Below are calculated values of the density and volume per atom for 14 crystals of space group P2/m, obtained with SevenNet-0 in SevenNet. The mean atomic mass listed in the table is taken from the formula rather than from the calculations.

```
crystal      density (g/cm³)  volume per atom (Å³)  mean atomic mass (u)
MnFeB8                  4.55                   7.2                 19.73
Ge3SnO8                 6.16                  10.4                 38.72
HfGe3O8                 6.94                  10.5                 43.70
HfTi3O8                 5.56                  11.2                 37.51
Ni3Cu5                  8.98                  11.4                 61.73
Mg2ZnCd3O6              6.15                  12.3                 45.60
Co4PdPt2Ir             14.28                  13.4                115.57
TaSbO5                  6.39                  14.2                 54.67
NbW2Mo                 13.93                  16.6                139.13
TiTaW2                 14.89                  16.6                149.12
Au2PdPt                17.18                  16.8                173.86
Mg2ZnCd3S6              4.49                  19.8                 53.63
CaLuAl4Ge4              4.82                  21.1                 61.35
Mg2ZnCd3Se6             5.55                  23.1                 77.09
```

There is a general tendency for the mean atomic mass to be higher where the volume per atom is larger. Mg2ZnCd3S6 and Co4PdPt2Ir run against this tendency. Although the volume per atom of Mg2ZnCd3S6 is larger, 19.8 Å³ as against 13.4 Å³, its mean atomic mass (53.63 u) is lower than that of Co4PdPt2Ir (115.57 u).

CaLuAl4Ge4 likewise breaks the pattern when set beside NbW2Mo. With 21.1 Å³, its volume per atom is larger than the 16.6 Å³ of NbW2Mo, but its mean atomic mass (61.35 u) is lower than that of NbW2Mo (139.13 u). Going down the group in the series Mg2ZnCd3O6 12.3 Å³, Mg2ZnCd3S6 19.8 Å³, Mg2ZnCd3Se6 23.1 Å³, the volume per atom rises at every step. Of all the crystals listed, Mg2ZnCd3Se6 has the largest volume per atom (23.1 Å³) and MnFeB8 the smallest (7.2 Å³). Taken as a group, the 3 crystals that contain cadmium average 18.4 Å³ in volume per atom, against 13.6 Å³ for all other entries. Some of these crystals exist only on paper, and calculations like these do not show which of them can be made.